The band gap on the k-point mesh, volume per atom, net spin moment per atom and formation energy of 8 crystals that contain magnesium, calculated at the PBE+U level with VASP 6.6.1, are listed in the table. Zero stands for any gap under 0.1 eV.

```
crystal               gap on the k-point mesh (eV)  volume per atom (Å³)  net moment per atom (μB)  formation energy (eV/atom)
MgCrFeO4 (C2/c)                                2.5                  11.0                       0.0                      −2.374
EuMgGa (Pnma)                                  0.0                  26.6                       2.5                      −0.337
GdMg3Ni8 (R3m)                                 0.0                  13.8                       0.5                      −0.276
Mg2NiSi2O7 (P-42_1m)                           3.6                  11.9                       0.0                      −2.700
MgCr3Fe2O8 (Cm)                                2.2                  11.1                       0.4                      −2.272
Eu2MgHg2 (P4/mbm)                              0.0                  31.1                       3.0                      −0.398
MgV4Co3O12 (C2/m)                              0.6                  10.2                       0.1                      −2.087
CsGdMgS3 (Cmcm)                                2.9                  29.8                       0.0                      −1.929
```

In most cases, the band gap on the k-point mesh is smaller where the formation energy is higher. This tendency is not followed by CsGdMgS3 and MgCr3Fe2O8. Although the formation energy of CsGdMgS3 is higher (−1.929 eV/atom against −2.272 eV/atom), its band gap on the k-point mesh of 2.9 eV is larger than the 2.2 eV of MgCr3Fe2O8. With −0.276 eV/atom, the formation energy of GdMg3Ni8 is the highest in the set. The lowest formation energy, −2.700 eV/atom, is calculated for Mg2NiSi2O7. Averaged over the 4 crystals that contain oxygen, the formation energy amounts to −2.358 eV/atom. The average over the rest of the table is −0.735 eV/atom. Calculations of this kind do not indicate whether all of the listed crystals can be prepared, and some have been proposed only in theory.